This brief collects calculated values of distance to the site's neighbours and substitution energy for 8 sulfur-doped crystals. All calculations were done with PBEsol in VASP.

```json
[
  {"crystal": "AlInP2", "crystal structure": "R3m", "defect": "S-doped, cell of 28 atoms", "mean distance to neighbours (Å)": 2.528, "substitution energy (eV)": 0.3},
  {"crystal": "AlCuO2", "crystal structure": "P6_3/mmc", "defect": "S-doped, cell of 32 atoms", "mean distance to neighbours (Å)": 2.159, "substitution energy (eV)": 4.7},
  {"crystal": "Al3SbAs2", "crystal structure": "Imm2", "defect": "S-doped, cell of 30 atoms", "mean distance to neighbours (Å)": 2.468, "substitution energy (eV)": -0.5},
  {"crystal": "Al4SbAs2P", "crystal structure": "Pmm2", "defect": "S-doped, cell of 32 atoms", "mean distance to neighbours (Å)": 2.452, "substitution energy (eV)": 0.3},
  {"crystal": "Ca6Pb2SeN", "crystal structure": "Fm-3m", "defect": "S-doped, cell of 40 atoms", "mean distance to neighbours (Å)": 2.706, "substitution energy (eV)": -0.7},
  {"crystal": "Si5GeN8", "crystal structure": "Pm", "defect": "S-doped, cell of 28 atoms", "mean distance to neighbours (Å)": 2.176, "substitution energy (eV)": 4.8},
  {"crystal": "EuF2", "crystal structure": "fluorite", "defect": "S-doped, cell of 24 atoms", "mean distance to neighbours (Å)": 2.617, "substitution energy (eV)": 2.7},
  {"crystal": "Sr3V2O8", "crystal structure": "R-3m", "defect": "S-doped, cell of 52 atoms", "mean distance to neighbours (Å)": 2.139, "substitution energy (eV)": 3.2}
]
```

In most cases, a crystal whose distance to the site's neighbours is larger has a lower substitution energy. The trend does not hold for S-doped Si5GeN8 and S-doped Sr3V2O8. Although S-doped Si5GeN8 has a larger distance to the site's neighbours (2.176 Å versus 2.139 Å), its substitution energy is higher, at 4.8 eV compared with 3.2 eV. At 4.8 eV, the substitution energy of S-doped Si5GeN8 is the highest in the set. At the other end is S-doped Ca6Pb2SeN, with -0.7 eV. All defects are taken as neutral. Their energies refer to atoms exchanged with the pure elements.